### Calculated ionisation energy and electron affinity of films with (010) faces

Listed below are the ionisation energy and electron affinity of 8 films with (010) faces. All values were obtained from calculations with LDA in Quantum ESPRESSO. All calculations were performed on structures previously relaxed with r2SCAN.

```
crystal       crystal structure    film  ionisation energy (eV)  electron affinity (eV)
MgZn2O3(010)               Imm2  19.4 Å                    6.47                   4.933
TlBS3(010)               P2_1/c  17.6 Å                    4.90                   3.272
KClO3(010)               P2_1/m  16.8 Å                    6.97                   1.858
CsCN(010)                  Amm2   8.6 Å                    5.89                   1.569
BaCl2(010)                 Pnma   9.4 Å                    6.88                   2.082
ScOF(010)                P2_1/c   5.1 Å                    4.19                   1.494
PbO2(010)                  Pbcn  14.8 Å                    7.53                   7.397
NaMoO3F(010)             P2_1/m   7.4 Å                    8.41                   5.218
```

Crystals with a higher ionisation energy mostly have a larger electron affinity as well. KClO3(010) and MgZn2O3(010) run against this tendency. Although KClO3(010) has the higher ionisation energy (6.97 eV, compared with 6.47 eV for MgZn2O3(010)), its electron affinity of 1.858 eV is smaller than the 4.933 eV of MgZn2O3(010). The lowest ionisation energy is obtained for ScOF(010), with 4.19 eV, and the highest for NaMoO3F(010), with 8.41 eV.